The values in this table are formation energy and volume per atom for 10 crystals of three elements, calculated in VASP 6.6.1 at the PBEsol level.

| crystal | structure | formation energy (eV/atom) | volume per atom (Å³) |
|---|---|---|---|
| VWN2 | P-3m1 | -0.8827 | 9.23 |
| Al3NiCu3 | Cm | -0.3124 | 12.37 |
| Ga2InN3 | P2_1/m | -0.0733 | 12.51 |
| HfPbO3 | I4/mcm | -2.6562 | 13.65 |
| CoPtMo2 | I4/mmm | -0.1630 | 13.74 |
| LiIn2F6 | P321 | -2.4286 | 13.94 |
| CrWO6 | Imma | -1.7858 | 14.22 |
| Ag3SbO4 | P-43n | -0.5521 | 14.89 |
| Zn4Al7Ga | R3m | 0.0511 | 17.45 |
| Sc2BiP | R-3m | -1.1177 | 21.74 |

In this table there is no clear relation between the formation energy and the volume per atom. Zn4Al7Ga has the highest formation energy, at 0.0511 eV/atom, while HfPbO3 has the lowest, at -2.6562 eV/atom. Splitting the table helps here: the 3 crystals that contain oxygen average -1.6647 eV/atom in formation energy, the others -0.7038 eV/atom.